Calculated values of substitution energy, change in volume per atom and distance to the site's neighbours are given for 9 point defects in crystals that contain calcium. All calculations were carried out in UPET at the PET-OMat-S+D3(BJ) level.

| crystal | crystal structure | defect | substitution energy (eV) | change in volume (%) | mean distance to neighbours (Å) |
|---|---|---|---|---|---|
| CaAl2O4 | P2_1/m | Pb-doped, cell of 28 atoms | 7.82 | 7.3 | 2.26 |
| CaF2 | fluorite | Zr-doped, cell of 24 atoms | 4.94 | -0.2 | 2.36 |
| CaLi3MnN3 | R-3 | Sb-doped, cell of 32 atoms | 3.72 | 0.9 | 2.51 |
| CaCl2 | Pnnm | Se-doped, cell of 24 atoms | 3.35 | 0.9 | 2.87 |
| CaLu2S4 | spinel | Zn-doped, cell of 28 atoms | 2.82 | -3.1 | 2.42 |
| CaZn2As2 | P-3m1 | Al-doped, cell of 30 atoms | 0.18 | 0.3 | 2.49 |
| Na3CaYSe4 | P-43m | La-doped, cell of 36 atoms | -0.46 | 1.5 | 2.91 |
| CaLiSb | P4/nmm | Se-doped, +1% biaxial strain in the (001) plane, cell of 24 atoms | -0.68 | -0.5 | 3.03 |
| K2CaC2O6 | R-3m | Sr-doped, cell of 44 atoms | -1.21 | -2.3 | 2.73 |

In general, the distance to the site's neighbours is smaller where the substitution energy is higher. A counterexample is Sb-doped CaLi3MnN3, whose substitution energy (3.72 eV) is higher than that of Zn-doped CaLu2S4 (2.82 eV) but whose distance to the site's neighbours (2.51 Å) is larger than the value for Zn-doped CaLu2S4 (2.42 Å). The distances to the site's neighbours range from 2.26 Å for Pb-doped CaAl2O4 to 3.03 Å for Se-doped CaLiSb.

All defects are taken as neutral. Their energies are given for exchange of atoms with the pure elements.